Defect formation energy and outward shift of the neighbours computed for point defects in crystals that contain tantalum

The table below lists the defect formation energy and outward shift of the neighbours of 13 point defects in crystals that contain tantalum, calculated with MACE-MPA-0 in MACE.

| crystal | crystal structure | defect | defect formation energy (eV) | mean outward shift of neighbours (Å) |
|---|---|---|---|---|
| LiTaGeO5 | C2/c | Ta vacancy, cell of 31 atoms | 18.19 | 0.1 |
| SrTa2O6 | P4/mmm | Ta vacancy, cell of 35 atoms | 14.97 | −0.3 |
| SrTaNO2 | C2/m | Ta vacancy (site 2 of 3), cell of 39 atoms | 9.91 | 0.1 |
| Ta2WMoC4 | Amm2 | Ta vacancy (site 1 of 2), cell of 23 atoms | 4.27 | 0.1 |
| K2TaNbO6 | Pm | K vacancy, cell of 29 atoms | 3.57 | 0.0 |
| HfTaTe2S2 | – | Hf vacancy, sheet, cell of 35 atoms | 3.46 | −0.1 |
| TaS2 | – | S-on-Ta antisite, sheet, cell of 36 atoms | 1.31 | −0.1 |
| ZrTa3C4 | P2_1/m | C vacancy (next to 5 Ta and 1 Zr), cell of 31 atoms | 0.68 | 0.1 |
| ZrTa7C8 | I4/mmm | C vacancy (site 3 of 4), cell of 31 atoms | 0.53 | 0.1 |
| HfTa2NbC4 | I4/mmm | Nb-on-Ta antisite, cell of 32 atoms | 0.23 | 0.0 |
| TiTaAl3Co3 | P-4m2 | Al-on-Ti antisite, cell of 32 atoms | 0.15 | 0.0 |
| TaMo2B6 | P6/mmm | B vacancy (site 2 of 2), cell of 35 atoms | −0.19 | 0.0 |
| HfTaC2 | R-3m | Hf-on-Ta antisite, cell of 28 atoms | −0.57 | 0.0 |

The defect formation energy and the outward shift of the neighbours appear to be unrelated in this table. Separating the 4 crystals that contain oxygen from the others gives mean values of the defect formation energy of 11.66 eV and 1.10 eV, respectively. The highest defect formation energy in the table is that of the Ta vacancy in LiTaGeO5, at 18.19 eV, whereas the Hf-on-Ta antisite in HfTaC2, at −0.57 eV, has the lowest.

All defects are neutral, and their energies refer to the exchange of atoms with the pure elements.